# Calculated volume per atom and maximum zone-centre phonon frequency without LO shift for crystals of three elements

The following table covers 8 crystals of three elements and gives their volume per atom and maximum zone-centre phonon frequency without LO shift as calculated with rSCAN in GPAW.

```
crystal     structure  volume per atom (Å³)  max. phonon at Γ, no LO shift (cm⁻¹)
GaBP2             R3m                  16.0                                   730
LiZnP    half-Heusler                  15.5                                   379
CsLiSe         P4/nmm                  29.3                                   347
LiZnAs   half-Heusler                  17.2                                   333
LiZnSb   half-Heusler                  21.3                                   290
TiNiGe   half-Heusler                  14.7                                   288
NaLiS    half-Heusler                  19.7                                   268
HfPdGe   half-Heusler                  18.9                                   204
```

The maximum zone-centre phonon frequency without LO shift ranges from 204 cm⁻¹ for HfPdGe up to 730 cm⁻¹ for GaBP2. The table shows no clear relation between the volume per atom and the maximum zone-centre phonon frequency without LO shift. Down the group, the maximum zone-centre phonon frequency without LO shift drops steadily: LiZnP 379 cm⁻¹, LiZnAs 333 cm⁻¹, LiZnSb 290 cm⁻¹.